Using VASP 6.6.1 with G0W0@PBE, band gaps were calculated for 8 crystals of space group P6_3/mmc. The table gives the results. All calculations start from structures relaxed with rVV10. Mean atomic mass follows from the chemical formula alone and is given for comparison.

```
crystal  band gap (eV)  mean atomic mass (u)
MoTe2              1.0                117.05
WTe2               1.1                146.35
MoSe2              1.2                 84.63
WSe2               1.3                113.93
WS2                1.5                 82.65
WO2                1.6                 71.95
AlN                3.3                 20.49
BN                 5.2                 12.41
```

In general, the mean atomic mass falls as the band gap rises, with a few departures. Not every pair fits. WTe2 has 1.1 eV for the band gap and MoTe2 has 1.0 eV, but the mean atomic mass of WTe2 (146.35 u) is higher than that of MoTe2 (117.05 u). Going down the group, with one element exchanged at each step, the band gap falls every time: WO2 1.6 eV, WS2 1.5 eV, WSe2 1.3 eV, WTe2 1.1 eV. Between MoTe2 (1.0 eV) and BN (5.2 eV) lies the whole spread of band gap in this table. Averaged over the 4 crystals that contain tungsten, the band gap is 1.4 eV, against 2.7 eV for the rest.